Table of maximum atomic spin moment, density of states near the Fermi level and degree of spin polarisation near the Fermi level, crystals of space group P-6m2

The table lists 11 crystals of space group P-6m2 with their maximum atomic spin moment, density of states near the Fermi level and degree of spin polarisation near the Fermi level, calculated with revTPSS in VASP 6.6.1. Relaxation of the structures had been done with PBEsol in advance.

| crystal | max. spin moment of an atom (μB) | DOS within 0.2 eV of the Fermi level (states/eV per atom) | degree of spin polarisation (%) |
|---|---|---|---|
| NiAgRh6 | 0.979 | 1.46 | 37.53 |
| Cr3Fe3Sn2 | 2.171 | 0.66 | 27.25 |
| Fe3Ni3Sn2 | 2.305 | 0.83 | 39.36 |
| Co6NiAg | 1.757 | 0.70 | 60.14 |
| Co3Ir | 1.719 | 1.09 | 18.45 |
| Co3Pt2Re3 | 1.095 | 0.97 | 5.16 |
| Mn4HgPb | 3.595 | 0.81 | 13.12 |
| Mn3Fe3Sn2 | 1.923 | 0.76 | 15.10 |
| MnGa2GeO6 | 4.003 | 0.09 | 33.94 |
| NiAgIr6 | 0.776 | 1.48 | 20.86 |
| Ti3Fe3Sn2 | 2.063 | 1.00 | 2.13 |

Crystals with a larger maximum atomic spin moment mostly have a lower density of states near the Fermi level. Against the tendency, the density of states near the Fermi level of Fe3Ni3Sn2 is higher than that of Co6NiAg (0.83 states/eV per atom against 0.70 states/eV per atom), although Fe3Ni3Sn2 has the larger maximum atomic spin moment (2.305 μB against 1.757 μB). The highest density of states near the Fermi level in the table is found for NiAgIr6 (1.48 states/eV per atom), the lowest for MnGa2GeO6 (0.09 states/eV per atom). Averaged over the 3 crystals that contain manganese, the density of states near the Fermi level is 0.55 states/eV per atom. Over the remaining crystals it is 1.02 states/eV per atom.